## Results for crystals of space group C2/m that contain chlorine: band gaps

Listed here are band gaps for 6 crystals of space group C2/m that contain chlorine. The values were obtained from calculations with PBE0@PBE in GPAW 26.7.0. All structures had previously been relaxed using PBE. Values of mean atomic mass are taken from the formula and were not calculated.

```
crystal    band gap (eV)  mean atomic mass (u)
Y4AsClO4             1.8                 53.00
Y4PClO4              2.2                 48.60
Sr2P2CCl2            2.9                 45.73
Na3In2Cl5            4.2                 47.59
Na3Ag2Cl5            4.8                 46.20
Na3Li2Cl5            7.4                 26.01
```

Where the band gap is larger, the mean atomic mass is usually lower. An exception is seen for Na3In2Cl5 and Sr2P2CCl2: Na3In2Cl5 has the larger band gap of the two (4.2 eV against 2.9 eV), yet its mean atomic mass is higher (47.59 u against 45.73 u). The 3 crystals that contain sodium have a mean band gap of 5.5 eV, against 2.3 eV for the remaining crystals. Of the listed crystals, Na3Li2Cl5 has the largest band gap, at 7.4 eV, and Y4AsClO4 the smallest, at 1.8 eV.